**Elastic constant C13, Fermi velocity, Poisson's ratio and longitudinal speed of sound of crystals of space group R-3m**

The table lists the elastic constant C13, Fermi velocity, Poisson's ratio and longitudinal speed of sound of 7 crystals of space group R-3m. All values were calculated with LDA in SIESTA.

| crystal | C13 (GPa) | mean Fermi velocity (×10⁵ m/s) | Poisson's ratio | longitudinal speed of sound (km/s) |
|---|---|---|---|---|
| HgSnS2 | 62.2 | 5.70 | 0.416 | 3.58 |
| BaZrN2 | 80.7 | 3.04 | 0.238 | 6.49 |
| CuPdO2 | 171.9 | 3.07 | 0.377 | 5.87 |
| Sc2CN | 122.9 | 4.29 | 0.273 | 8.98 |
| Mg | 22.9 | 10.55 | 0.273 | 6.23 |
| Ga2TeS | 51.6 | 8.79 | 0.336 | 4.10 |
| In2CN | 95.8 | 5.27 | 0.280 | 5.69 |

- The elastic constant C13 and the Fermi velocity mostly move in opposite ways. A crystal with a higher elastic constant C13 usually has a lower Fermi velocity.
- The trend has exceptions. One is Sc2CN. Its elastic constant C13 is 122.9 GPa, above the 80.7 GPa of BaZrN2. But its Fermi velocity, 4.29 ×10⁵ m/s, is higher than the 3.04 ×10⁵ m/s of BaZrN2.
- The elastic constant C13 ranges from 22.9 GPa for Mg to 171.9 GPa for CuPdO2.